Calculated values of density of states near the Fermi level and maximum shift of a host atom for point defects in crystals that contain palladium

For 14 point defects in crystals that contain palladium, we calculated the density of states near the Fermi level and maximum shift of a host atom with PBE, using VASP 6.6.1. The results are given below.

```json
[
  {"crystal": "LiPdPt6", "crystal structure": "P4/mmm", "defect": "Li vacancy, cell of 31 atoms", "DOS within 0.4 eV of the Fermi level (states/eV per atom)": 1.1, "max. shift of a host atom (Å)": 0.03},
  {"crystal": "CoPd3", "crystal structure": "Cu3Au type", "defect": "Pd-on-Co antisite, cell of 32 atoms", "DOS within 0.4 eV of the Fermi level (states/eV per atom)": 1.4, "max. shift of a host atom (Å)": 0.04},
  {"crystal": "NiPd", "crystal structure": "R-3m", "defect": "Ni-on-Pd antisite, cell of 32 atoms", "DOS within 0.4 eV of the Fermi level (states/eV per atom)": 1.5, "max. shift of a host atom (Å)": 0.06},
  {"crystal": "Co2PdPt", "crystal structure": "Cmmm", "defect": "Pd vacancy, cell of 31 atoms", "DOS within 0.4 eV of the Fermi level (states/eV per atom)": 1.3, "max. shift of a host atom (Å)": 0.08},
  {"crystal": "MnPd", "crystal structure": "CsCl type", "defect": "Pd vacancy, cell of 31 atoms", "DOS within 0.4 eV of the Fermi level (states/eV per atom)": 0.6, "max. shift of a host atom (Å)": 0.11},
  {"crystal": "Li2AlPd", "crystal structure": "F-43m", "defect": "Pd-on-Al antisite, cell of 32 atoms", "DOS within 0.4 eV of the Fermi level (states/eV per atom)": 0.4, "max. shift of a host atom (Å)": 0.12},
  {"crystal": "LaPd5", "crystal structure": "P6/mmm", "defect": "La vacancy, cell of 35 atoms", "DOS within 0.4 eV of the Fermi level (states/eV per atom)": 0.8, "max. shift of a host atom (Å)": 0.13},
  {"crystal": "V2FePd", "crystal structure": "P4/mmm", "defect": "Fe vacancy, cell of 31 atoms", "DOS within 0.4 eV of the Fermi level (states/eV per atom)": 1.2, "max. shift of a host atom (Å)": 0.13},
  {"crystal": "ZnPd2", "crystal structure": "Pnma", "defect": "Zn-on-Pd antisite (site 1 of 2), cell of 24 atoms", "DOS within 0.4 eV of the Fermi level (states/eV per atom)": 0.4, "max. shift of a host atom (Å)": 0.15},
  {"crystal": "Pd5PtSi3", "crystal structure": "Amm2", "defect": "Si-on-Pt antisite, cell of 36 atoms", "DOS within 0.4 eV of the Fermi level (states/eV per atom)": 0.2, "max. shift of a host atom (Å)": 0.31},
  {"crystal": "CuPdIr2B2", "crystal structure": "Cc", "defect": "Cu-on-B antisite (next to 1 Cu, 4 Ir and 2 Pd), cell of 24 atoms", "DOS within 0.4 eV of the Fermi level (states/eV per atom)": 0.4, "max. shift of a host atom (Å)": 0.32},
  {"crystal": "HfPd2", "crystal structure": "I4/mmm", "defect": "Hf vacancy, +2.4% biaxial strain in the (001) plane, cell of 26 atoms", "DOS within 0.4 eV of the Fermi level (states/eV per atom)": 0.6, "max. shift of a host atom (Å)": 0.32},
  {"crystal": "Pd6Si2Ge", "crystal structure": "P-6", "defect": "Si-on-Pd antisite (11-fold site), cell of 27 atoms", "DOS within 0.4 eV of the Fermi level (states/eV per atom)": 0.3, "max. shift of a host atom (Å)": 0.45},
  {"crystal": "PdRuSi4", "crystal structure": "R-3m", "defect": "Pd interstitial, cell of 25 atoms", "DOS within 0.4 eV of the Fermi level (states/eV per atom)": 0.3, "max. shift of a host atom (Å)": 2.32}
]
```

The maximum shift of a host atom mostly decreases as the density of states near the Fermi level increases. The Fe vacancy in V2FePd departs from this trend. Its density of states near the Fermi level is higher than that of the Pd vacancy in MnPd (1.2 states/eV per atom against 0.6 states/eV per atom), yet its maximum shift of a host atom is larger (0.13 Å against 0.11 Å). The comparison of the Hf vacancy in HfPd2 with the Pd-on-Al antisite in Li2AlPd gives another counterexample. Of the two, the Hf vacancy in HfPd2 has the higher density of states near the Fermi level, 0.6 states/eV per atom against 0.4 states/eV per atom. Its maximum shift of a host atom, however, is larger than that of the Pd-on-Al antisite in Li2AlPd, 0.32 Å against 0.12 Å. For the 3 crystals that contain silicon, the mean maximum shift of a host atom is 1.03 Å. The remaining crystals average 0.14 Å. Of the crystals in the table, the Pd interstitial in PdRuSi4 has the largest maximum shift of a host atom (2.32 Å) and the Li vacancy in LiPdPt6 the smallest maximum shift of a host atom (0.03 Å).